Crystals of space group R-3m: volume per atom and band gap

This page gathers volume per atom and band gap for 13 crystals of space group R-3m. None of these numbers are measured. They come from PBE+U calculations run in SIESTA. The mean atomic mass in the table is not a calculated result. It follows directly from the formula. Calculations of this kind do not tell us whether all of these crystals can actually be made. Some of them exist only on paper.

| crystal | mean atomic mass (u) | volume per atom (Å³) | band gap (eV) |
|---|---|---|---|
| NaGaO2 | 31 | 10.822 | 2.88 |
| AlCuO2 | 31 | 10.355 | 1.94 |
| NiO | 37 | 9.476 | 2.84 |
| Sr2CuBrO2 | 58 | 22.702 | 2.80 |
| CoAgO2 | 50 | 10.713 | 1.31 |
| InCuO2 | 53 | 14.548 | 0.24 |
| CdNiO2 | 51 | 11.507 | 0.52 |
| LiCoO2 | 24 | 8.265 | 2.49 |
| YCuO2 | 46 | 15.784 | 2.69 |
| CuScO2 | 35 | 13.113 | 2.59 |
| Ba2CuBrO2 | 75 | 26.335 | 2.76 |
| CuPb2BrO2 | 98 | 23.191 | 1.89 |
| LaCuO2 | 59 | 18.645 | 3.03 |

Among these crystals, LaCuO2 has the largest band gap (3.03 eV) and InCuO2 the smallest (0.24 eV). In this table there is no clear relation between band gap and volume per atom.